# Crystals of space group P6_3/mmc that contain phosphorus, calculated volume per atom and maximum zone-centre phonon frequency without LO shift

The table lists the volume per atom and maximum zone-centre phonon frequency without LO shift of 9 crystals of space group P6_3/mmc that contain phosphorus, calculated with PET-OMAD-S in UPET.

```
crystal  volume per atom (Å³)  max. phonon at Γ, no LO shift (cm⁻¹)
KSnP                    30.55                                 241.5
SrGa2P2                 21.85                                 309.2
MoP2                    15.94                                 537.7
CaGa2P2                 20.54                                 307.5
Na3P                    23.18                                 230.7
WP2                     16.19                                 526.6
ReP2                    15.18                                 447.6
MgGa2P2                 19.02                                 306.7
SrLiP                   21.52                                 411.1
```

The volume per atom ranges from 15.18 Å³ for ReP2 to 30.55 Å³ for KSnP. Crystals with a larger volume per atom generally have a lower maximum zone-centre phonon frequency without LO shift. SrGa2P2 departs from this tendency: its volume per atom is larger than that of MgGa2P2 (21.85 Å³ against 19.02 Å³), yet its maximum zone-centre phonon frequency without LO shift is higher (309.2 cm⁻¹ against 306.7 cm⁻¹). The series MgGa2P2 19.02 Å³, CaGa2P2 20.54 Å³, SrGa2P2 21.85 Å³ replaces one element by heavier members of its group, and the volume per atom grows at each step.